Outward shift of the neighbours, maximum gap near the Fermi level and maximum shift of a host atom of point defects in crystals that contain boron

For 13 point defects in crystals that contain boron, the table gives the outward shift of the neighbours, maximum gap near the Fermi level and maximum shift of a host atom as calculated in VASP 6.6.1 at the PBE level.

```
crystal    crystal structure                                                                     defect  mean outward shift of neighbours (Å)  max. gap near the Fermi level (eV)  max. shift of a host atom (Å)
B3SbP2                  P3m1                                  P vacancy (site 1 of 2), cell of 23 atoms                                  0.70                                 0.4                           0.86
Al2GaBAs4                 Pm                                               Ga vacancy, cell of 31 atoms                                 -0.23                                 0.2                           0.41
BN                  wurtzite                                          N-on-B antisite, cell of 36 atoms                                  0.06                                 2.0                           0.33
B2SbAs                   R3m                                               As vacancy, cell of 27 atoms                                  0.23                                 0.3                           0.32
B2PN                   P-4m2                                          P-on-N antisite, cell of 32 atoms                                  0.26                                 0.6                           0.26
AlBPN                   P3m1  B-on-P antisite, −1% biaxial strain in the (0001) plane, cell of 36 atoms                                 -0.10                                 0.8                           0.26
B6P                     R-3m                                  B vacancy (next to 6 B), cell of 27 atoms                                  0.04                                 0.8                           0.25
Al2GaBN4                Aem2                           B-on-Al antisite (site 1 of 2), cell of 32 atoms                                 -0.20                                 3.0                           0.24
Al5BN6                    R3                                 Al vacancy (site 2 of 3), cell of 47 atoms                                  0.13                                 3.2                           0.23
KBe2BO3F2                R32                                                B vacancy, cell of 35 atoms                                  0.10                                 4.7                           0.10
Al6GaBN8               P-42m                        N vacancy (next to 3 Al and 1 Ga), cell of 31 atoms                                 -0.03                                 1.7                           0.07
GaBO3                   R-3c                                                B vacancy, cell of 39 atoms                                  0.06                                 2.8                           0.06
BC2N                    Pmm2                    B-on-C antisite (next to 2 C and 2 N), cell of 32 atoms                                  0.05                                 1.7                           0.06
```

The 4 crystals that contain phosphorus have a mean maximum shift of a host atom of 0.41 Å, the others a mean of 0.20 Å. The maximum gap near the Fermi level and the maximum shift of a host atom tend to move in opposite directions: a larger maximum gap near the Fermi level usually comes with a smaller maximum shift of a host atom. The N-on-B antisite in BN and the B vacancy in B6P go against this tendency. The N-on-B antisite in BN has the larger maximum gap near the Fermi level (2.0 eV against 0.8 eV), yet its maximum shift of a host atom is larger: 0.33 Å against 0.25 Å.